Here we compare 7 crystals that contain tin in terms of their volume per atom and density. The values were computed with PBE, using VASP 6.6.1.

\begin{tabular}{lrr}
\hline
crystal & volume per atom (Å³) & density (g/cm³) \\
\hline
Rb3Sn (Fm-3m) & 50.55 & 3.1 \\
AlSn (P6/mmm) & 36.76 & 3.3 \\
SnSe (I4/mcm) & 45.40 & 3.6 \\
SnTe (I-4m2) & 46.79 & 4.4 \\
Si2Sn (P-6m2) & 20.86 & 4.6 \\
Zn2SnN2 (R3m) & 13.65 & 6.8 \\
Sn2Bi3O3 (Pmmm) & 20.14 & 9.4 \\
\hline
\end{tabular}

Crystals with a larger volume per atom mostly show a lower density, even if a few do not follow this pattern. The tendency breaks down for SnTe and AlSn: SnTe has the larger volume per atom of the two (46.79 Å³ against 36.76 Å³), yet its density (4.4 g/cm³) is higher than that of AlSn (3.3 g/cm³). Although SnTe has the larger volume per atom, it is the denser of the two. The reason is that its atoms are heavier on average, 123.16 u against 72.85 u for AlSn. In this set, no crystal exceeds Sn2Bi3O3 in density (9.4 g/cm³), and none falls below Rb3Sn (3.1 g/cm³).